### Films that contain aluminium: work function and density of states near the Fermi level

For 7 films that contain aluminium, the work function and density of states near the Fermi level given below were calculated at the PBEsol level using GPAW.

| crystal | crystal structure | film | work function (eV) | DOS within 0.2 eV of the Fermi level (states/eV per atom) |
|---|---|---|---|---|
| Al2Ga13W6(100) | – | 14 Å, Al at the surface | 4.560 | 0.55 |
| Al9Rh2(001) | P2_1/c | 13.0 Å | 4.423 | 0.36 |
| MgAlSi2Sn(11-20) | – | 8 Å, Sn at the surface | 4.405 | 0.30 |
| Ti5Al12Co5Ge8(010) | – | 10 Å, Ge at the surface | 4.398 | 0.60 |
| MgAl2Cu(001) | Cmcm | 10.7 Å | 4.240 | 0.42 |
| Nb2AlC(10-10) | P6_3/mmc | 13.4 Å | 4.060 | 0.53 |
| MgAl(10-10) | R-3m | 4.4 Å | 3.923 | 0.42 |

In terms of density of states near the Fermi level, Ti5Al12Co5Ge8(010) (0.60 states/eV per atom) and MgAlSi2Sn(11-20) (0.30 states/eV per atom) mark the two ends of the range. Comparing density of states near the Fermi level with work function across the table reveals no clear trend. For the 3 crystals that contain magnesium, the density of states near the Fermi level averages 0.38 states/eV per atom. The remaining crystals average 0.51 states/eV per atom.